### Point defects in crystals that contain selenium: change in volume per atom and distance to the site's neighbours

This screening covers 16 point defects in crystals that contain selenium. For each crystal, the change in volume per atom and distance to the site's neighbours were computed at the PBE+D3(BJ) level using VASP.

```
crystal    crystal structure                                          defect  change in volume (%)  mean distance to neighbours (Å)
InSbTe2Se                R3m                       I-doped, cell of 35 atoms                   0.3                            3.274
NbWTe2Se2               P3m1                      Bi-doped, cell of 24 atoms                   3.8                            2.914
W4Se7S                  P3m1                      Bi-doped, cell of 36 atoms                   1.3                            2.894
WSnSe4                 P-6m2                      Bi-doped, cell of 24 atoms                   1.3                            2.829
WMoSe4                  Pmma                       I-doped, cell of 24 atoms                   1.4                            2.762
ZrSe2              CdI2 type  25% In, +1% biaxial strain in the (0001) plane                  −1.1                            2.761
WTeSe                 P6_3mc                      Sb-doped, cell of 24 atoms                   0.5                            2.718
Pt3Se4S2                C2/m                      Bi-doped, cell of 27 atoms                   2.7                            2.713
Hf2Te2SeS               P3m1                      Cl-doped, cell of 24 atoms                   0.3                            2.705
TaWSe3S                   Pm                                        16.7% As                  −1.0                            2.670
Sn4SeS7                   Pm                      Sb-doped, cell of 24 atoms                   0.2                            2.657
W2SeS3                  P3m1                                        16.7% Cl                   1.0                            2.586
WSeS                   P-6m2                                          25% Cl                  −0.6                            2.585
Hf4Te3Se5                 Cm                                           10% P                  −2.1                            2.539
ReSnSeS3                P3m1                      Ta-doped, cell of 24 atoms                   0.0                            2.511
TaW2MoSe8               Pmm2                      Cl-doped, cell of 24 atoms                  −1.9                            2.477
```

Sorting by change in volume per atom roughly sorts the crystals by distance to the site's neighbours as well. Where the change in volume per atom is larger, the distance to the site's neighbours is usually larger. Compare Bi-doped Pt3Se4S2 with I-doped InSbTe2Se. The change in volume per atom is 2.7 % for Bi-doped Pt3Se4S2 and 0.3 % for I-doped InSbTe2Se. The distance to the site's neighbours, however, is 2.713 Å for Bi-doped Pt3Se4S2 and 3.274 Å for I-doped InSbTe2Se, so that of Bi-doped Pt3Se4S2 is smaller. The tendency also fails for W2SeS3 with 16.7% Cl compared with ZrSe2 with 25% In. The change in volume per atom is 1.0 % for W2SeS3 with 16.7% Cl and −1.1 % for ZrSe2 with 25% In, so W2SeS3 with 16.7% Cl has the larger change in volume per atom. The distance to the site's neighbours is 2.586 Å for W2SeS3 with 16.7% Cl and 2.761 Å for ZrSe2 with 25% In, so that of W2SeS3 with 16.7% Cl is smaller. Of all crystals listed, I-doped InSbTe2Se has the largest distance to the site's neighbours (3.274 Å). Cl-doped TaW2MoSe8 has the smallest distance to the site's neighbours (2.477 Å).